We ran LDA calculations in FLEUR for 7 crystals with the rock-salt structure that contain chlorine and report their band gaps in the following table. Before these calculations, the structures had been relaxed with PBEsol. No calculation was needed for the mean atomic mass, which is given by the formula.

```
crystal  mean atomic mass (u)  band gap (eV)
CuCl                    49.50            0.4
AgCl                    71.66            0.6
CsCl                    84.18            4.6
RbCl                    60.46            4.6
NaCl                    29.22            4.8
KCl                     37.27            4.8
LiCl                    21.20            6.2
```

As a rule, the band gap tends to be smaller where the mean atomic mass is higher. An example that does not fit is CsCl, whose mean atomic mass (84.18 u) is higher than that of CuCl (49.50 u), although its band gap (4.6 eV) is larger than that of CuCl (0.4 eV). At the top of the range in band gap sits LiCl with 6.2 eV, and at the bottom CuCl with 0.4 eV.